## Results for aluminium vacancies: defect formation energy, maximum shift of a host atom and outward shift of the neighbours

Each of the 9 aluminium vacancies in the table was calculated with PBEsol in Quantum ESPRESSO, and the columns give the resulting defect formation energy, maximum shift of a host atom and outward shift of the neighbours.

| crystal | crystal structure | defect | defect formation energy (eV) | max. shift of a host atom (Å) | mean outward shift of neighbours (Å) |
|---|---|---|---|---|---|
| Al5W | P6_322 | Al vacancy (site 1 of 3), cell of 35 atoms | 1.819 | 0.1 | −0.1 |
| Al3Pd2 | P-3m1 | Al vacancy (11-fold site), cell of 29 atoms | 1.320 | 0.1 | 0.0 |
| TaNbAl6 | C2/m | Al vacancy (next to 8 Al, 2 Nb and 2 Ta), cell of 23 atoms | 2.342 | 0.1 | 0.0 |
| Ti3Al5 | Pmmm | Al vacancy (site 3 of 4), cell of 31 atoms | 1.932 | 0.1 | 0.0 |
| TiAlCoRh | P4mm | Al vacancy, cell of 31 atoms | 2.367 | 0.2 | 0.0 |
| LaYAl2O6 | R32 | Al vacancy, cell of 39 atoms | 12.201 | 0.6 | 0.1 |
| Al3NO3 | R-3m | Al vacancy (next to 1 N and 3 O), cell of 27 atoms | 10.507 | 0.1 | 0.1 |
| TaNb3Al4O16 | Immm | Al vacancy (site 1 of 2), cell of 23 atoms | 12.271 | 0.3 | 0.2 |
| Al2InN3 | P3m1 | Al vacancy (site 3 of 4), cell of 35 atoms | 8.427 | 0.4 | 0.4 |

The highest defect formation energy in the table belongs to the Al vacancy in TaNb3Al4O16 (12.271 eV), the lowest to the Al vacancy in Al3Pd2 (1.320 eV). Most crystals with a larger outward shift of the neighbours also show a higher defect formation energy, although the pattern is not strict. The Al vacancy in Al2InN3 has a larger outward shift of the neighbours than the Al vacancy in LaYAl2O6 (0.4 Å against 0.1 Å), yet its defect formation energy is lower: 8.427 eV against 12.201 eV. The mean defect formation energy is 11.660 eV among the 3 crystals that contain oxygen and 3.034 eV among the others. The energies listed are for neutral defects, where atoms are exchanged with the pure elements.